**Calculated mean nearest-neighbour distance and elastic constant C12 for crystals that contain titanium**

Below you will find mean nearest-neighbour distance and elastic constant C12 of 9 crystals that contain titanium. The numbers come from PET-MAD-S 1.6 calculations run in UPET.

| crystal | structure | mean nearest-neighbour distance (Å) | C12 (GPa) |
|---|---|---|---|
| TiAl5 | P-3m1 | 2.7883 | 67 |
| ScTi5 | P-62m | 2.9022 | 90 |
| TiCu | R-3m | 2.7004 | 124 |
| Ti3AlB2 | P6_3/mmc | 2.3182 | 77 |
| TiAl3N4 | P-43m | 1.9127 | 147 |
| HfTi2N3 | I4/mmm | 2.1034 | 207 |
| Ti4MoC5 | R-3m | 2.1663 | 135 |
| Ti6AuIr | Pm-3 | 2.5599 | 94 |
| HfTiNbN3 | P3m1 | 2.1732 | 119 |

In most cases a higher elastic constant C12 goes along with a smaller mean nearest-neighbour distance. TiCu and Ti3AlB2 are a case where it does not hold. TiCu has 124 GPa for elastic constant C12 and Ti3AlB2 has 77 GPa, yet the mean nearest-neighbour distance of TiCu is larger, at 2.7004 Å against 2.3182 Å.